This table collects calculated minimum optical phonon frequency, shear modulus and maximum zone-centre phonon frequency without LO shift for 9 crystals that contain aluminium. All values come from PBEsol calculations carried out in VASP 6.6.1.

```
crystal	structure	min. optical phonon at Γ (cm⁻¹)	shear modulus (GPa)	max. phonon at Γ, no LO shift (cm⁻¹)
AlIn3	Cu3Au type	55	5.9	145.8
Nb3Al	Fm-3m	103	7.2	307.3
ZnAl2Se4	I-4	80	25.7	373.0
AlIn3As4	P-43m	48	29.3	326.2
AlB3Sb4	Amm2	33	52.6	575.7
Ti2AlCu	Pmmm	158	56.4	343.9
ScAlCu2O4	P-3m1	57	56.5	760.5
YAlInN3	P3m1	106	94.5	627.4
YAlO3	cubic perovskite	-80	148.2	797.1
```

On the whole, the shear modulus is higher where the maximum zone-centre phonon frequency without LO shift is higher. The tendency does not hold for ZnAl2Se4 and AlIn3As4. With a maximum zone-centre phonon frequency without LO shift of 373.0 cm⁻¹, ZnAl2Se4 exceeds AlIn3As4 (326.2 cm⁻¹), while its shear modulus of 25.7 GPa is lower than the 29.3 GPa of AlIn3As4.

Imaginary frequencies appear in the phonon table as negative values. Any such value means that the structure is unstable in its present form.